**Volumes per atom for a set of crystals of two elements**

We report the volumes per atom of 7 crystals of two elements. The values were obtained from PBE calculations in the unnamed code. Unlike the other columns, the mean atomic mass was not calculated but taken from the formula.

```
crystal              mean atomic mass (u)  volume per atom (Å³)
GeSb2 (I4/mmm)                      105.4                  26.1
NaZr2 (cubic Laves)                  68.5                  26.4
Ca2Se (F-43m)                        53.0                  35.0
RbCl3 (P6_3/mmc)                     48.0                  30.8
SnC2 (R-3m)                          47.6                  13.7
Ni2N (rutile)                        43.8                   9.8
MoH4 (P4/mmm)                        20.0                   9.2
```

- Crystals with a higher mean atomic mass tend to have a larger volume per atom as well.
- GeSb2 and Ca2Se run against this tendency. GeSb2 has the higher mean atomic mass of the two (105.4 u against 53.0 u), yet its volume per atom is smaller (26.1 Å³ against 35.0 Å³).
- RbCl3 and SnC2 match closely in mean atomic mass (48.0 u, 47.6 u) but not in volume per atom (30.8 Å³, 13.7 Å³).